**Computed density of states near the Fermi level, defect formation energy and maximum shift of a host atom for a set of point defects in crystals that contain nitrogen**

The table lists the density of states near the Fermi level, defect formation energy and maximum shift of a host atom of 11 point defects in crystals that contain nitrogen, calculated with PBEsol in the unnamed code.

| crystal | crystal structure | defect | DOS within 0.4 eV of the Fermi level (states/eV per atom) | defect formation energy (eV) | max. shift of a host atom (Å) |
|---|---|---|---|---|---|
| Y8C3N | R-3m | N-on-C antisite, cell of 24 atoms | 0.8 | −2.60 | 0.02 |
| Zr3CN | R-3 | C interstitial, cell of 31 atoms | 0.5 | −1.49 | 0.13 |
| Hf4N3 | I4/mmm | N vacancy (site 1 of 2), cell of 34 atoms | 0.4 | −0.31 | 0.07 |
| TiN | I4/mmm | N vacancy, +0.75% biaxial strain in the (001) plane, cell of 53 atoms | 0.4 | −0.98 | 0.10 |
| Ti4NbN5 | R-3m | Ti-on-Nb antisite, cell of 40 atoms | 0.4 | −1.42 | 0.05 |
| Ta4Nb4CN3 | P3m1 | N interstitial, cell of 49 atoms | 0.4 | −1.62 | 0.14 |
| ZrN | I4/mmm | B interstitial, +1.6% biaxial strain in the (001) plane, cell of 33 atoms | 0.3 | 3.35 | 1.49 |
| Zr2HfN3 | Cm | N vacancy (site 1 of 6), cell of 35 atoms | 0.3 | 3.58 | 0.08 |
| Hf2Ta3NbN6 | P-6m2 | B interstitial, cell of 49 atoms | 0.3 | 3.75 | 1.55 |
| Zr3WMo2N6 | R3 | W-on-Mo antisite (site 2 of 2), cell of 36 atoms | 0.3 | 0.47 | 0.02 |
| Ti2CN | C2/m | Ti vacancy (next to 3 C and 3 N), cell of 31 atoms | 0.2 | 6.04 | 0.10 |

The defect formation energy ranges from −2.60 eV for the N-on-C antisite in Y8C3N to 6.04 eV for the Ti vacancy in Ti2CN. For most crystals in the table, a higher density of states near the Fermi level is accompanied by a lower defect formation energy. Against this tendency, the defect formation energy of the C interstitial in Zr3CN (−1.49 eV) is higher than that of the N interstitial in Ta4Nb4CN3 (−1.62 eV), even though the density of states near the Fermi level of the C interstitial in Zr3CN (0.5 states/eV per atom) is higher than that of the N interstitial in Ta4Nb4CN3 (0.4 states/eV per atom). All defects are treated as neutral. Their energies refer to atoms exchanged with the pure elements.